The table below holds the density of states near the Fermi level and substitution energy of 8 point defects in crystals that contain antimony. All values were calculated with HSE06 in the unnamed plane-wave code.

```json
[
  {"crystal": "CuSn2Sb3", "crystal structure": "Cc", "defect": "Ga-doped, cell of 36 atoms", "DOS within 0.4 eV of the Fermi level (states/eV per atom)": 0.15, "substitution energy (eV)": -0.2},
  {"crystal": "Sb", "crystal structure": "R-3m", "defect": "Al-doped, cell of 32 atoms", "DOS within 0.4 eV of the Fermi level (states/eV per atom)": 0.16, "substitution energy (eV)": 0.2},
  {"crystal": "ZrHfSbAs", "crystal structure": "P6_3mc", "defect": "Nb-doped, cell of 32 atoms", "DOS within 0.4 eV of the Fermi level (states/eV per atom)": 0.23, "substitution energy (eV)": 1.6},
  {"crystal": "MnRu2Sb", "crystal structure": "Heusler", "defect": "Fe-doped, cell of 32 atoms", "DOS within 0.4 eV of the Fermi level (states/eV per atom)": 0.31, "substitution energy (eV)": -0.1},
  {"crystal": "ScPd6Sb", "crystal structure": "P4/mmm", "defect": "As-doped, cell of 32 atoms", "DOS within 0.4 eV of the Fermi level (states/eV per atom)": 0.31, "substitution energy (eV)": 1.1},
  {"crystal": "InSb", "crystal structure": "Cmcm", "defect": "Hg-doped, cell of 24 atoms", "DOS within 0.4 eV of the Fermi level (states/eV per atom)": 0.32, "substitution energy (eV)": 0.3},
  {"crystal": "In7Sb2As5", "crystal structure": "C2/m", "defect": "S-doped, cell of 28 atoms", "DOS within 0.4 eV of the Fermi level (states/eV per atom)": 0.37, "substitution energy (eV)": -1.5},
  {"crystal": "Ti2CuSb3", "crystal structure": "P-4m2", "defect": "Sn-doped, cell of 24 atoms", "DOS within 0.4 eV of the Fermi level (states/eV per atom)": 0.46, "substitution energy (eV)": 0.7}
]
```

The values of substitution energy and density of states near the Fermi level in the table appear unrelated. Of the crystals listed, Sn-doped Ti2CuSb3 has the highest density of states near the Fermi level, at 0.46 states/eV per atom, and Ga-doped CuSn2Sb3 the lowest density of states near the Fermi level, at 0.15 states/eV per atom. Energies are for neutral defects whose atoms are exchanged with the pure elements.